Crystals that contain gallium compared by longitudinal speed of sound, Debye temperature, volume per atom and Young's modulus

Below, longitudinal speed of sound, Debye temperature, volume per atom and Young's modulus for 19 crystals that contain gallium. All of it was calculated in MACE 0.3.16 at the MACE-MPA-0 level.

```
crystal	structure	longitudinal speed of sound (km/s)	elastic Debye temperature (K)	volume per atom (Å³)	Young's modulus (GPa)
Sc8GaInN10	P-1	8.54	748	11.4	317.14
AlGaAg2O4	P-3m1	5.95	448	12.0	162.57
TiGa	P4/mmm	5.91	447	15.7	179.07
AlGa3P2N2	Cmm2	5.76	405	15.7	104.56
Al3GaIn2P6	P31m	6.25	392	22.6	100.29
GaP	wurtzite	5.87	391	21.0	107.73
Sc2GaAsN4	Pm	5.21	373	13.6	83.66
ScGaBi2O6	R3	4.34	321	13.5	106.65
GaOs2P	P2_1	4.42	302	14.2	180.19
Ga2Ni3Sn2	Cm	4.28	287	16.5	101.10
Al2GaInSbAs3	Cm	4.54	270	26.4	70.10
Ga2SiSe	I-42d	4.42	268	23.6	60.65
NaGdGa6	P4/mmm	3.54	245	19.6	63.88
Al5Ga3Au4	P-43m	3.99	242	18.9	82.94
Al2GaInSb4	Pmm2	4.05	231	31.3	59.59
Ga7SbAs8	Pm	3.93	230	24.6	54.57
GaInSb2	C222	3.20	177	26.1	45.22
Mn2GaAgTe4	I-42m	3.29	167	32.2	34.95
Ga3In5Pt4	P-43m	3.26	163	21.2	51.08
```

Sc8GaInN10 has the highest longitudinal speed of sound in the table, 8.54 km/s, while GaInSb2 has the lowest, 3.20 km/s. Crystals with a higher Debye temperature tend to have a higher longitudinal speed of sound as well, though not in every case. The trend fails for ScGaBi2O6 and Al2GaInSbAs3. ScGaBi2O6 leads in Debye temperature, 321 K to 270 K, and yet its longitudinal speed of sound of 4.34 km/s is lower than the 4.54 km/s of Al2GaInSbAs3. For the 3 crystals that contain nitrogen, the mean longitudinal speed of sound comes to 6.50 km/s. The others average 4.45 km/s.